### Calculated maximum gap near the Fermi level and maximum atomic spin moment of germanium vacancies

The table lists 7 germanium vacancies with their maximum gap near the Fermi level and maximum atomic spin moment. All values were calculated with LDA in VASP 6.6.1. Before these calculations, the structures had been relaxed with PBEsol.

| crystal | crystal structure | defect | max. gap near the Fermi level (eV) | max. spin moment of an atom (μB) |
|---|---|---|---|---|
| Ge5SnN8 | Pm | Ge vacancy (site 1 of 5), cell of 27 atoms | 0.9 | 0.642 |
| GeSnO4 | Pmn2_1 | Ge vacancy, cell of 23 atoms | 1.3 | 0.592 |
| GeC | P3m1 | Ge vacancy (site 4 of 5), cell of 29 atoms | 1.4 | 0.002 |
| GeO2 | P3_221 | Ge vacancy, cell of 26 atoms | 1.7 | 0.824 |
| Ge2SiN4 | Imma | Ge vacancy (4-fold site), cell of 27 atoms | 1.7 | 0.001 |
| SiGe5N8 | Pm | Ge vacancy (site 3 of 5), cell of 27 atoms | 1.8 | 0.728 |
| Si2GeN4 | Cc | Ge vacancy, cell of 27 atoms | 2.8 | 0.470 |

Here the maximum gap near the Fermi level and the maximum atomic spin moment seem unrelated. Neither tracks the other in a clear way. The maximum atomic spin moment ranges from 0.001 μB for the Ge vacancy in Ge2SiN4 to 0.824 μB for the Ge vacancy in GeO2.